## Table of densities of states near the Fermi level for crystals that contain arsenic

Below are 10 crystals that contain arsenic with their densities of states near the Fermi level. The values come from PBE calculations run in CP2K. Before these calculations, the structures had been relaxed with PBE+D3(BJ). The mean atomic mass is taken from the formula of each crystal. It is not a result of the calculations.

\begin{tabular}{lrrr}
\hline
crystal & structure & mean atomic mass (u) & DOS within 0.2 eV of the Fermi level (states/eV per atom) \\
\hline
LuIn2Bi2As & P-6m2 & 150 & 0.06 \\
YIn2Bi2As & P-6m2 & 135 & 0.06 \\
ScIn2AsP2 & P-6m2 & 69 & 0.12 \\
SbAsP2Cl2 & P-6m2 & 55 & 0.55 \\
NbVAs2Br2 & Cm & 76 & 0.66 \\
NbAsS4 & P-6m2 & 49 & 0.67 \\
LuAsTe2Se2 & P-6m2 & 111 & 0.74 \\
TaSbAs2I2 & P-6m2 & 118 & 0.75 \\
TaSbAs2Cl2 & P3m1 & 87 & 0.77 \\
WAsI & P-6m2 & 129 & 0.77 \\
\hline
\end{tabular}

The mean density of states near the Fermi level is 0.08 states/eV per atom for the 3 crystals that contain indium and 0.70 states/eV per atom for all others. No clear trend links the densities of states near the Fermi level to the mean atomic masses in these data.